We calculated the band gaps of 14 crystals that contain tin with HSE06 in VASP, and the results are listed below. The structures used here come from an earlier relaxation with PBEsol. The mean atomic mass is fixed by the formula, so it is not a calculated result like the rest.

```
crystal,structure,mean atomic mass (u),band gap (eV)
TiSi2SnO8,P3,29.23,5.41
Si3SnO8,Imm2,27.58,5.32
SrCaSn2O6,Fm-3m,46.11,3.39
SrSnO2,P2_1/m,59.58,2.61
Sn2Pb4P2O13,Imm2,63.63,1.94
NaBeAgSnSe4,I-4,71.81,1.11
CoCu2SnS4,Fmm2,54.12,1.09
MgCdSnO3,P3m1,50.57,0.86
Ba2SnPbO6,Fm-3m,69.66,0.85
CdCuAgSnSe4,I-4,89.80,0.61
SiSnC,P3m1,52.94,0.45
Cu2HgSnSe4,I-4,95.28,0.25
Au2Sn,I4/mmm,170.88,0.00
HfRuSn2O6,P4/mmm,61.30,0.00
```

The band gap and the mean atomic mass mostly pull in opposite directions here: a larger band gap usually comes with a lower mean atomic mass. Not all crystals follow this pattern. The band gap is larger for NaBeAgSnSe4 (1.11 eV) than for SiSnC (0.45 eV), whereas the mean atomic mass of NaBeAgSnSe4 (71.81 u) is higher than that of SiSnC (52.94 u). Taking the 3 crystals that contain silicon on their own, their band gap averages 3.73 eV. For the remaining crystals the mean is 1.16 eV.